Films that contain indium compared by band gap and ionisation energy

The table below lists the band gap and ionisation energy of 16 films that contain indium, all calculated with LDA in VASP. Each crystal structure was first relaxed with r2SCAN, and the calculations started from these geometries.

```
crystal           crystal structure    film  band gap (eV)  ionisation energy (eV)
Na3In2CoO6(010)                C2/m   9.4 Å           0.47                    4.05
YScInN3(010)                   Imm2   4.7 Å           1.39                    4.16
Sc3InN4(100)                 I4/mmm  11.3 Å           1.14                    4.31
GaInBiAs(11-20)                 R3m  13.2 Å           0.24                    4.62
GaIn2Sb3(010)                  Imm2  13.5 Å           0.22                    4.63
RbInTe2(101)                 I4/mcm  11.3 Å           1.31                    4.89
GaInAs2(11-20)                  R3m   8.3 Å           0.93                    5.16
In2AsP(11-20)                   R3m   8.5 Å           0.95                    5.25
Al3InBAs5(11-20)                R3m   7.9 Å           0.94                    5.33
InI(100)                       Cmcm   7.1 Å           1.68                    5.48
AlGa3InP5(11-20)                R3m   7.8 Å           1.24                    5.61
InCuSe2(110)                  I-42d   4.1 Å           1.34                    5.62
ScIn2N3(100)                 Cmc2_1  16.0 Å           1.14                    5.76
InAgS2(010)                  Pna2_1   4.1 Å           1.91                    6.19
ScInO3(0001)                    R-3  19.1 Å           2.85                    6.47
TaInO4(001)                    P2/c  10.4 Å           2.69                    7.06
```

Of the crystals in the table, ScInO3(0001) has the largest band gap, 2.85 eV, and GaIn2Sb3(010) has the smallest, 0.22 eV. Compare the band gap with the ionisation energy: where one is larger, the other is usually higher too.

YScInN3(010) and Al3InBAs5(11-20) go against this. The band gap is larger for YScInN3(010) (1.39 eV) than for Al3InBAs5(11-20) (0.94 eV), whereas the ionisation energy of YScInN3(010), 4.16 eV, is lower than that of Al3InBAs5(11-20), 5.33 eV. Averaged over the 3 crystals that contain oxygen, the band gap is 2.00 eV. For the remaining crystals the average is 1.11 eV.